### Volume per atom, formation energy and density of crystals that contain caesium

For 19 crystals that contain caesium I computed the volume per atom, formation energy and density with SevenNet-0 in SevenNet, and the results are collected in the table below. The mean atomic mass is included for reference and follows from the formula, not from any calculation.

| crystal | structure | volume per atom (Å³) | mean atomic mass (u) | formation energy (eV/atom) | density (g/cm³) |
|---|---|---|---|---|---|
| Cs3SnPb2I9 | P-3m1 | 51.5 | 138 | -1.125 | 4.5 |
| Cs2Se | Pnma | 46.6 | 115 | -1.067 | 4.1 |
| Cs3ZnBr5 | I4/mcm | 41.8 | 96 | -1.664 | 3.8 |
| Cs2HgPdI3Cl3 | Fmm2 | 39.4 | 106 | -1.081 | 4.5 |
| Cs2CdPbBr3Cl3 | Pmmm | 36.7 | 93 | -1.481 | 4.2 |
| CsCdBr3 | cubic perovskite | 35.4 | 97 | -1.362 | 4.5 |
| CsTaSe3 | P6_3mc | 33.2 | 110 | -1.005 | 5.5 |
| Cs3Mg3Br7Cl2 | C2/m | 33.1 | 73 | -1.825 | 3.7 |
| Cs3Mg3Br5Cl4 | P-1 | 31.5 | 68 | -1.884 | 3.6 |
| CsTaS3 | P6_3mc | 29.9 | 82 | -1.149 | 4.6 |
| CsNbS3 | cubic perovskite | 24.0 | 64 | -0.875 | 4.4 |
| CsPbF3 | cubic perovskite | 23.5 | 79 | -2.511 | 5.6 |
| CsInPb2F6 | R3 | 22.9 | 78 | -2.273 | 5.6 |
| CsTlF3 | cubic perovskite | 22.1 | 79 | -2.189 | 5.9 |
| CsTlSnF6 | P3m1 | 20.9 | 63 | -2.491 | 5.0 |
| CsBiF6 | R-3 | 20.8 | 57 | -2.210 | 4.6 |
| Cs2ScTa2O8 | P4/mmm | 17.6 | 62 | -2.401 | 5.8 |
| CsZnH3 | cubic perovskite | 13.8 | 40 | 0.013 | 4.8 |
| CsLaTi2O6 | P4/mmm | 12.8 | 46 | -2.963 | 6.0 |

There is a general tendency for the volume per atom to be smaller where the density is higher, with some exceptions. This does not hold for Cs3SnPb2I9 and Cs3Mg3Br5Cl4: the density of Cs3SnPb2I9 is higher (4.5 g/cm³ compared with 3.6 g/cm³), but its volume per atom is larger, 51.5 Å³ against 31.5 Å³. What makes Cs3SnPb2I9 the denser crystal, despite its larger volume per atom, is its mean atomic mass of 138 u, compared with 68 u for Cs3Mg3Br5Cl4. Since density is mean atomic mass over volume per atom, the heavier atoms are the reason.